### Crystals of four elements, volume per atom, density and effective electron mass

Computed with optB88-vdW (SIESTA 5.4.2): volume per atom, density and effective electron mass for 9 crystals of four elements.

| crystal | structure | volume per atom (Å³) | density (g/cm³) | electron mass (mₑ) |
|---|---|---|---|---|
| Zn2InPN4 | I-4 | 11.997 | 5.754 | 0.2 |
| TiHgCO | P3m1 | 15.355 | 7.474 | 0.5 |
| NaLiAl2O4 | C222_1 | 11.868 | 2.587 | 0.4 |
| ScTi2AuO6 | I-42m | 11.082 | 6.498 | 0.5 |
| Al2GaInN4 | Pm | 12.264 | 4.985 | 0.2 |
| YScIn2N4 | Pmm2 | 13.227 | 6.584 | 0.2 |
| Ba2ZrTiO6 | P4mm | 14.177 | 5.971 | 0.6 |
| Sr2HfTiO6 | C2/m | 12.993 | 6.360 | 0.7 |
| Bi2TeSeS | Pm | 30.483 | 7.154 | 0.2 |

At 7.474 g/cm³, the density of TiHgCO is the highest here. The density of NaLiAl2O4, 2.587 g/cm³, is the lowest. Where the volume per atom is larger, the density is mostly higher as well. One exception is Al2GaInN4. Its volume per atom is larger than that of ScTi2AuO6 (12.264 Å³ vs 11.082 Å³), but its density is lower (4.985 g/cm³ vs 6.498 g/cm³). Dividing the mean atomic mass by the volume per atom gives the density. In u and Å³, multiplying by 1.6605 yields g/cm³.